Here we have 10 crystals of space group P2. Their band gap, lattice parameter b and refractive index were computed with r2SCAN, using the unnamed code.

```
crystal      band gap (eV)   b (Å)  long-wavelength refractive index
SiGeO4               5.109  4.9512                              1.62
SnSiO4               2.902  5.2648                              1.73
HfSiO4               5.276  5.5444                              1.67
TaNbGa2O8            3.751  5.5746                              2.20
Zr2Si3GeO12          4.997  5.5897                              1.67
TaNbBi2O8            2.696  5.6508                              2.45
Sc2TaNbO8            4.185  5.6890                              2.20
Hf3SnO8              4.412  5.7279                              2.08
LuTa2InO8            4.201  5.7647                              2.10
TaNbIn2O8            3.926  5.7978                              2.16
```

Looking at the refractive index, TaNbBi2O8 sits at the top with 2.45, while SiGeO4 is at the bottom with 1.62. For most of these crystals, a larger band gap goes along with a lower refractive index. The tendency does not hold for Sc2TaNbO8 compared with SnSiO4. Although the band gap of Sc2TaNbO8 is larger, at 4.185 eV against 2.902 eV, its refractive index of 2.20 is higher than the 1.73 of SnSiO4.

These calculations say nothing about whether every crystal here can actually be made. Some are known only on paper.